# Crystals of space group Imm2: band gaps

For 10 crystals of space group Imm2, the table gives the band gaps obtained from MS2 calculations in GPAW 26.7.0. All calculations start from structures previously relaxed with PBE. The column of mean atomic mass needs no calculation, since it follows from the formula.

| crystal | mean atomic mass (u) | band gap (eV) |
|---|---|---|
| B3SbP2 | 36 | 0.877 |
| ZrTi2SnO8 | 36 | 2.217 |
| Al5SbP4 | 38 | 0.896 |
| Mg6SiGeSn | 41 | 0.234 |
| Al2BAs2P | 41 | 1.015 |
| Al3SbP2 | 44 | 1.070 |
| Ga5AsP4 | 55 | 1.786 |
| BaCaHf2O6 | 63 | 4.297 |
| Al3Sb2As | 67 | 1.425 |
| In5AsP4 | 77 | 0.577 |

The band gap ranges from 0.234 eV for Mg6SiGeSn to 4.297 eV for BaCaHf2O6. In this table, the mean atomic mass and the band gap show no clear relation. Of the entries, 6 contain phosphorus, and their mean band gap is 1.037 eV, compared with 2.043 eV for the remaining crystals.